## Films that contain nickel: work function and density of states near the Fermi level

We take 9 films that contain nickel and compare their work function and density of states near the Fermi level, calculated with r2SCAN+SOC using the unnamed plane-wave code. The atoms sit where a prior PBE relaxation put them.

\begin{tabular}{lrrrr}
\hline
crystal & crystal structure & film & work function (eV) & DOS within 0.2 eV of the Fermi level (states/eV per atom) \\
\hline
In2Ni3Bi2(001) & C2/m & 10.5 Å & 3.92 & 0.485 \\
Ni2Cu2Ag2SnSb(110) & – & 9 Å, Sb at the surface & 4.36 & 0.408 \\
In3Ni2(0001) & P-3m1 & 5.4 Å & 4.42 & 0.684 \\
NiCuAgSn(110) & – & 9 Å, Sn at the surface & 4.43 & 0.440 \\
Ti3Ni2IrGe6(110) & – & 10 Å, Ir at the surface & 4.58 & 0.596 \\
Ti3Ni2PtGe6(110) & – & 10 Å, Pt at the surface & 4.60 & 0.595 \\
Ni2Cu2Ag2AuSn(110) & – & 9 Å, Au at the surface & 4.63 & 0.459 \\
NiPtSi2(010) & Pmc2\_1 & 5.9 Å & 4.80 & 0.612 \\
CoNiSi3Ge(11-20) & R3m & 7.7 Å & 4.99 & 0.407 \\
\hline
\end{tabular}

In3Ni2(0001) has the highest density of states near the Fermi level in the table, 0.684 states/eV per atom, while CoNiSi3Ge(11-20) has the lowest, 0.407 states/eV per atom. There is no clear pattern between work function and density of states near the Fermi level across these crystals. The 3 crystals that contain tin have a mean density of states near the Fermi level of 0.436 states/eV per atom. For the others it is 0.563 states/eV per atom.